# Results for crystals of space group R-3: volume per atom, elastic constant C11 and elastic constant C12

Below you will find volume per atom, elastic constant C11 and elastic constant C12 of 8 crystals of space group R-3. The numbers come from PET-OMat-S calculations run in UPET 0.3.1.

| crystal | volume per atom (Å³) | C11 (GPa) | C12 (GPa) |
|---|---|---|---|
| GaNiO3 | 9.916 | 247 | 160.9 |
| LiFePO4 | 11.911 | 147 | 57.2 |
| MnPtF6 | 14.409 | 41 | -3.5 |
| Al10CoMo | 15.119 | 184 | 65.0 |
| Al10CoW | 15.136 | 187 | 64.8 |
| FeCo3Se8 | 16.551 | 199 | 61.4 |
| TiTa6 | 18.087 | 222 | 152.3 |
| ScAlBr6 | 28.189 | 43 | 4.0 |

The highest elastic constant C11 in the table belongs to GaNiO3, at 247 GPa, and the lowest to MnPtF6, at 41 GPa. In most cases a higher elastic constant C12 goes along with a higher elastic constant C11. The trend breaks for Al10CoMo and FeCo3Se8. With 65.0 GPa against 61.4 GPa, the elastic constant C12 of Al10CoMo is higher, while its elastic constant C11 of 184 GPa is lower than the 199 GPa of FeCo3Se8.